### Data set of films that contain tellurium: electron affinity, ionisation energy and minimum direct gap

The electron affinity, ionisation energy and minimum direct gap listed here for 9 films that contain tellurium are calculated values. We obtained them with AM05 in SIESTA. The structures used here are not relaxed with the same method. They were relaxed earlier with PBEsol.

| crystal | crystal structure | film | electron affinity (eV) | ionisation energy (eV) | minimum direct gap (eV) |
|---|---|---|---|---|---|
| ScZn2Te3H(11-20) | P-6m2 | 3.9 Å | 4.63 | 5.4 | 0.814 |
| Cd2Hg2Te3Se(11-20) | P3m1 | 11.3 Å | 4.12 | 5.2 | 1.083 |
| GaCuTeS(11-20) | R3m | 7.9 Å | 3.88 | 4.7 | 1.204 |
| SnPb2TeSe2(010) | Imm2 | 9.3 Å | 3.72 | 4.2 | 0.602 |
| GeSn4Te4Se(11-20) | R3m | 4.3 Å | 3.68 | 4.4 | 0.841 |
| Pb3Te2Se(110) | I4/mmm | 12.7 Å | 3.51 | 4.5 | 1.099 |
| Zn5Te2Se2S(11-20) | R3m | 6.1 Å | 3.31 | 5.4 | 2.192 |
| Cd3Te2Se(100) | I-4m2 | 4.5 Å | 3.18 | 5.3 | 2.107 |
| YInTeSe(11-20) | R3m | 4.2 Å | 3.02 | 4.8 | 1.762 |

Across the table, a larger minimum direct gap tends to go with a smaller electron affinity. Cd2Hg2Te3Se(11-20) and SnPb2TeSe2(010) go against this tendency. Cd2Hg2Te3Se(11-20) has the larger minimum direct gap of the two (1.083 eV against 0.602 eV), yet its electron affinity (4.12 eV) is larger than that of SnPb2TeSe2(010) (3.72 eV).